## Results for films that contain palladium: work function and maximum atomic spin moment

This table collects 9 films that contain palladium. Their work function and maximum atomic spin moment were calculated with VASP at the r2SCAN level. The structures used here were relaxed beforehand with PBEsol.

\begin{tabular}{lrrrr}
\hline
crystal & crystal structure & film & work function (eV) & max. spin moment of an atom (μB) \\
\hline
MnPd(110) & CsCl type & 13.0 Å & 4.479 & 4.25 \\
MnFeNiPd(110) & P4mm & 5.7 Å & 4.449 & 4.18 \\
Mn2CoPd(110) & P4/mmm & 8.3 Å & 4.439 & 3.98 \\
MnPdGe(10-10) & P-62m & 10.2 Å & 4.484 & 3.96 \\
FePd3(111) & Cu3Au type & 11.0 Å & 4.953 & 3.52 \\
FeNi4Pd2(100) & C2/m & 4.2 Å & 4.589 & 3.23 \\
CoNiPd2(110) & Pmmm & 4.3 Å & 4.985 & 2.15 \\
Co2NiPd(110) & Pmmm & 4.2 Å & 4.963 & 2.09 \\
NiPd3(001) & C2/c & 8.8 Å & 4.990 & 1.19 \\
\hline
\end{tabular}

On the whole, work function and maximum atomic spin moment move in opposite directions here: a larger work function usually comes with a smaller maximum atomic spin moment. An example that goes the other way: the work function of MnPd(110) (4.479 eV) is larger than that of Mn2CoPd(110) (4.439 eV), and still MnPd(110) has a larger maximum atomic spin moment, 4.25 μB compared with 3.98 μB.